Formation energy and density of states near the Fermi level of crystals of space group P6_3/mmc

For 10 crystals of space group P6_3/mmc, the table gives the formation energy and density of states near the Fermi level as calculated with PBE. The calculations were run in VASP. The mean atomic mass column does not come from the calculations but from the chemical formula.

| crystal | formation energy (eV/atom) | mean atomic mass (u) | DOS within 0.2 eV of the Fermi level (states/eV per atom) |
|---|---|---|---|
| ErS | −1.9491 | 99.66 | 2.8 |
| La2Sn | −0.6025 | 132.18 | 1.7 |
| LiScTa | 0.3715 | 77.62 | 1.4 |
| Rh3Re | −0.0889 | 123.74 | 1.1 |
| TiCoSn | −0.3051 | 75.17 | 0.9 |
| Na2AgSn | −0.1517 | 68.14 | 0.6 |
| LiCdSn | −0.1666 | 79.35 | 0.4 |
| Ti2AlC | −0.7461 | 33.68 | 0.3 |
| Li2Ga | −0.2110 | 27.87 | 0.3 |
| GaCu3 | −0.1004 | 65.09 | 0.3 |

On the whole, the mean atomic mass tends to be higher where the density of states near the Fermi level is higher. TiCoSn and LiCdSn go against this. The density of states near the Fermi level of TiCoSn is higher (0.9 states/eV per atom against 0.4 states/eV per atom), but its mean atomic mass is lower than that of LiCdSn (75.17 u against 79.35 u).